### Density of states near the Fermi level and maximum atomic spin moment of films that contain copper

The values in the following table, the density of states near the Fermi level and maximum atomic spin moment of 17 films that contain copper, were obtained from r2SCAN calculations in the unnamed plane-wave code. All structures had been relaxed with PBE before the properties were calculated with a different method.

```
crystal            crystal structure                     film  DOS within 0.2 eV of the Fermi level (states/eV per atom)  max. spin moment of an atom (μB)
BaSrCuO3(100)                   Pmmn                    7.4 Å                                                        0.2                             0.145
Cu3SO2(101)                        –    8 Å, S at the surface                                                        0.3                             0.534
Cu3SeO2(101)                       –   8 Å, Se at the surface                                                        0.3                             0.520
Al6Co2Cu4Pt3(001)                  –  13 Å, Co at the surface                                                        0.3                             1.629
Al2CoCu(110)                  P4/mmm                   12.2 Å                                                        0.3                             1.213
FeCu4(10-11)                    R-3m                    8.8 Å                                                        0.5                             3.046
MnCuAs(010)                     Pnma                    3.7 Å                                                        0.5                             4.091
Al6Co5Ni5Cu4(110)                  –  10 Å, Cu at the surface                                                        0.5                             1.758
Co2CuAg(110)                    P4mm                    7.6 Å                                                        0.5                             2.049
Co2Cu5Pt7(11-20)                   –  10 Å, Co at the surface                                                        0.5                             2.255
CoCu(11-20)                  WC type                    8.7 Å                                                        0.6                             2.075
Fe6CoCu(010)                       –   8 Å, Cu at the surface                                                        0.6                             3.009
Ni2Cu5Pt7(11-20)                   –  10 Å, Ni at the surface                                                        0.7                             1.094
Ni2Cu3Au(001)                      –  13 Å, Ni at the surface                                                        0.7                             0.930
Co2Cu(100)                    I4/mmm                    6.4 Å                                                        0.7                             2.072
CuAuPtRu(110)                   Pmm2                    9.0 Å                                                        0.8                             1.212
Ti2CuSi(010)                       –   7 Å, Cu at the surface                                                        0.8                             0.676
```

Of the crystals in the table, MnCuAs(010) has the largest maximum atomic spin moment, at 4.091 μB, while BaSrCuO3(100) has the smallest, at 0.145 μB. The density of states near the Fermi level does not follow the maximum atomic spin moment in any clear way here. If we separate the 3 crystals that contain oxygen from the rest, their mean maximum atomic spin moment is 0.400 μB, compared with 1.936 μB for the rest. Al2CoCu(110) and CuAuPtRu(110) have nearly the same maximum atomic spin moment, 1.213 μB and 1.212 μB, but clearly different densities of states near the Fermi level, 0.3 states/eV per atom and 0.8 states/eV per atom.